## Calculated density of states near the Fermi level, degree of spin polarisation near the Fermi level and maximum atomic spin moment of crystals that contain iron

For 8 crystals that contain iron, density of states near the Fermi level, degree of spin polarisation near the Fermi level and maximum atomic spin moment were computed with SIESTA at the revPBE level and are collected below. Prior to these calculations, the geometries were relaxed using PBEsol. The mean atomic mass is not a calculated result but follows from the formula.

```
crystal,structure,DOS within 0.2 eV of the Fermi level (states/eV per atom),mean atomic mass (u),degree of spin polarisation (%),max. spin moment of an atom (μB)
FeWMoB2,Cmmm,0.5,71.5,28,1.66
Fe3Co,P4/mmm,0.5,56.6,17,2.61
FeRu2Sn,Heusler,0.5,94.2,64,3.17
Fe3C2F,P-4m2,0.6,35.1,12,1.17
SrFe2O3,Cmmm,0.7,41.2,55,2.87
FeCoO2,P4/mmm,0.8,36.7,91,3.71
MnFe3Co2,P-3m1,0.9,56.7,41,2.60
Mn2Fe5Pt,Amm2,1.1,73.0,30,2.49
```

We find the lowest degree of spin polarisation near the Fermi level for Fe3C2F, 12 %, and the highest for FeCoO2, 91 %. The data show a tendency for degree of spin polarisation near the Fermi level to be higher where maximum atomic spin moment is larger. This does not hold for Fe3Co and Mn2Fe5Pt: Fe3Co has the larger maximum atomic spin moment (2.61 μB against 2.49 μB), but its degree of spin polarisation near the Fermi level is lower (17 % against 30 %).